# Table of mean nearest-neighbour distance and band gap for films that contain magnesium

This table holds mean nearest-neighbour distance and band gap for 14 films that contain magnesium. The values come from LDA calculations run in GPAW.

| crystal | crystal structure | film | mean nearest-neighbour distance (Å) | band gap (eV) |
|---|---|---|---|---|
| MgSiO3(001) | Pnma | 7.1 Å | 1.80 | 3.5 |
| MgGeO3(11-20) | R-3 | 9.8 Å | 1.87 | 2.7 |
| MgZnF4(100) | Cmmm | 6.5 Å | 1.92 | 4.6 |
| MgO(001) | rock salt | 10.4 Å | 2.08 | 3.8 |
| MgCuO2(001) | – | 8 Å, Cu at the surface | 2.08 | 0.0 |
| MgCdO2(001) | – | 8 Å, Cd at the surface | 2.09 | 0.2 |
| MgZn2S3(010) | Cm | 11.5 Å | 2.28 | 2.6 |
| MgS(10-10) | wurtzite | 10.5 Å | 2.37 | 3.2 |
| MgZnSe2(11-20) | R3m | 8.1 Å | 2.40 | 2.2 |
| MgSnSeS(11-20) | R3m | 3.9 Å | 2.48 | 2.2 |
| LiMg2Ga(110) | Heusler | 4.6 Å | 2.80 | 0.0 |
| LiMg2Sn(010) | Cm | 8.3 Å | 2.87 | 0.0 |
| Mg9CdHg2(111) | – | 8 Å, Hg at the surface | 3.02 | 0.0 |
| Mg3Cd(111) | – | 8 Å, Cd at the surface | 3.05 | 0.0 |

- The mean nearest-neighbour distance hardly differs between MgO(001) and MgCdO2(001), at 2.08 Å and 2.09 Å, while the band gap is 3.8 eV for MgO(001) and 0.2 eV for MgCdO2(001).
- In most pairs, the crystal with the larger mean nearest-neighbour distance has the smaller band gap.
- MgZnSe2(11-20) and MgCuO2(001) go against this. The mean nearest-neighbour distance is 2.40 Å for MgZnSe2(11-20) and 2.08 Å for MgCuO2(001), while the band gap is 2.2 eV for MgZnSe2(11-20) and 0.0 eV for MgCuO2(001), so MgZnSe2(11-20) has the larger band gap despite its larger mean nearest-neighbour distance.
- Another case that does not fit is MgO(001) compared with MgGeO3(11-20). With 2.08 Å, MgO(001) has a larger mean nearest-neighbour distance than MgGeO3(11-20) with 1.87 Å, and still the band gap of MgO(001) (3.8 eV) is larger than that of MgGeO3(11-20) (2.7 eV).
- For the 3 crystals that contain cadmium, the mean band gap is 0.1 eV. For all other crystals it is 2.3 eV.